In the table that follows, each of 6 films with (100) faces is listed with its surface energy, density of states near the Fermi level and work function, as calculated in VASP 6.6.1 with r2SCAN.

| crystal | crystal structure | film | surface energy (J/m²) | DOS within 0.2 eV of the Fermi level (states/eV per atom) | work function (eV) |
|---|---|---|---|---|---|
| Nb2C(100) | Pnma | 5.4 Å | 3.2 | 0.930 | 3.31 |
| Ta4W(100) | I4/m | 7.3 Å | 3.1 | 0.886 | 4.04 |
| ZrCuSiAs(100) | P4/nmm | 5.5 Å | 1.9 | 0.759 | 4.67 |
| BaPt4Si4(100) | I4/m | 8.4 Å | 1.3 | 0.318 | 4.16 |
| RuSn2(100) | I4/mcm | 9.5 Å | 1.2 | 0.730 | 4.40 |
| BaIrGe(100) | P4/nmm | 6.3 Å | 0.8 | 0.439 | 2.38 |

As a rule, though not without exceptions, a higher surface energy goes together with a higher density of states near the Fermi level in this table. BaPt4Si4(100) and RuSn2(100) go against this tendency. BaPt4Si4(100) has the higher surface energy (1.3 J/m² against 1.2 J/m²), yet its density of states near the Fermi level is lower: 0.318 states/eV per atom against 0.730 states/eV per atom. Of all the crystals in the table, Nb2C(100) has the highest surface energy, 3.2 J/m², and BaIrGe(100) the lowest, 0.8 J/m².